**Calculated band gap and surface energy, films that contain tin**

I computed band gap and surface energy for 10 films that contain tin with r2SCAN, using GPAW. The results are in the table.

```json
[
  {"crystal": "KSnAs(10-10)", "crystal structure": "P6_3mc", "film": "3.6 Å", "band gap (eV)": 0.697, "surface energy (J/m²)": 0.4},
  {"crystal": "BaAu2Sn2(100)", "crystal structure": "P4/nmm", "film": "9.5 Å", "band gap (eV)": 0.000, "surface energy (J/m²)": 0.7},
  {"crystal": "PdSn4(110)", "crystal structure": "Ccce", "film": "5.6 Å", "band gap (eV)": 0.000, "surface energy (J/m²)": 0.5},
  {"crystal": "Ag3Sn(0001)", "crystal structure": "P6_3/mmc", "film": "4.7 Å", "band gap (eV)": 0.000, "surface energy (J/m²)": 0.7},
  {"crystal": "MgSnAs2(110)", "crystal structure": "I-42d", "film": "10.8 Å", "band gap (eV)": 1.085, "surface energy (J/m²)": 0.7},
  {"crystal": "GaSnTe2(110)", "crystal structure": "P4/mmm", "film": "15.2 Å", "band gap (eV)": 0.000, "surface energy (J/m²)": 0.2},
  {"crystal": "HfSnO4(100)", "crystal structure": "C2/m", "film": "15.8 Å", "band gap (eV)": 2.508, "surface energy (J/m²)": 1.4},
  {"crystal": "SnO2(001)", "crystal structure": "Fd-3m", "film": "4.5 Å", "band gap (eV)": 1.808, "surface energy (J/m²)": 1.0},
  {"crystal": "ScSn3(0001)", "crystal structure": "P6_3/mmc", "film": "5.6 Å", "band gap (eV)": 0.000, "surface energy (J/m²)": 0.4},
  {"crystal": "CdSnP2(110)", "crystal structure": "I-42d", "film": "6.3 Å", "band gap (eV)": 0.752, "surface energy (J/m²)": 0.7}
]
```

Where the surface energy is higher, the band gap is mostly larger as well. BaAu2Sn2(100) and KSnAs(10-10) go against this. BaAu2Sn2(100) has the higher surface energy (0.7 J/m² against 0.4 J/m²), yet its band gap is smaller: 0.000 eV against 0.697 eV.